### Lattice parameter a and Debye temperature of crystals with the cubic perovskite structure from calculation

We calculate the lattice parameter a and Debye temperature of 10 crystals with the cubic perovskite structure with PBE, using Quantum ESPRESSO, and collect the results in the table below.

| crystal | a (Å) | elastic Debye temperature (K) |
|---|---|---|
| LaGaO3 | 3.91 | 544.9 |
| MgSnO3 | 4.02 | 537.0 |
| SrNbO3 | 4.06 | 537.5 |
| CaSnO3 | 4.07 | 562.2 |
| SrSnO3 | 4.11 | 522.5 |
| BaSnO3 | 4.18 | 484.4 |
| MnTlF3 | 4.30 | 250.2 |
| CsMnF3 | 4.38 | 307.7 |
| CsSrF3 | 4.82 | 258.7 |
| CsPbBr3 | 6.01 | 127.1 |

The Debye temperature and the lattice parameter a mostly move in opposite directions: where the Debye temperature is higher, the lattice parameter a is usually smaller. CaSnO3 does not fit this tendency: its Debye temperature is higher than that of MgSnO3 (562.2 K against 537.0 K), yet its lattice parameter a is larger, 4.07 Å against 4.02 Å. Take the series MgSnO3 537.0 K, CaSnO3 562.2 K, SrSnO3 522.5 K, BaSnO3 484.4 K: one element moves down its group, and the Debye temperature shows no uniform rise or fall.